## Crystals that contain strontium: Poisson's ratio, elastic constant C33, elastic constant C44 and density

For 9 crystals that contain strontium I calculated Poisson's ratio, elastic constant C33, elastic constant C44 and density with PET-OMat-S+D3(BJ). The runs were done in UPET, and the results are in the table.

```
crystal        structure  Poisson's ratio  C33 (GPa)  C44 (GPa)  density (g/cm³)
BaSr2AsP            P4mm             0.41         30        0.7            3.464
Cs5Sr2Bi3         I4/mmm             0.27         23        7.1            4.846
Cs5Sr2Sb3         I4/mmm             0.27         28        7.9            4.189
Cs5SrCaP3          I-4m2             0.28         36        9.5            3.909
Sr2CaGa3Sn3H3         R3             0.22         55       33.5            5.212
SrMgSe2             R-3m             0.26         93       37.0            4.538
SrGaGeH             P3m1             0.18         70       45.1            5.128
SrAlGeH             P3m1             0.17         63       47.0            4.166
Sr2CaGa3Si3H3         R3             0.18         72       48.3            4.031
```

The elastic constant C33 of SrMgSe2 is the highest in the set (93 GPa), and that of Cs5Sr2Bi3 is the lowest (23 GPa). As a rule, elastic constant C44 and elastic constant C33 go up together here: a higher elastic constant C44 mostly comes with a higher elastic constant C33.

SrAlGeH and SrMgSe2 do not fit the tendency. The elastic constant C44 of SrAlGeH is higher (47.0 GPa against 37.0 GPa), while its elastic constant C33 is lower (63 GPa against 93 GPa). The 3 crystals that contain caesium have a mean elastic constant C33 of 29 GPa, the rest a mean of 64 GPa.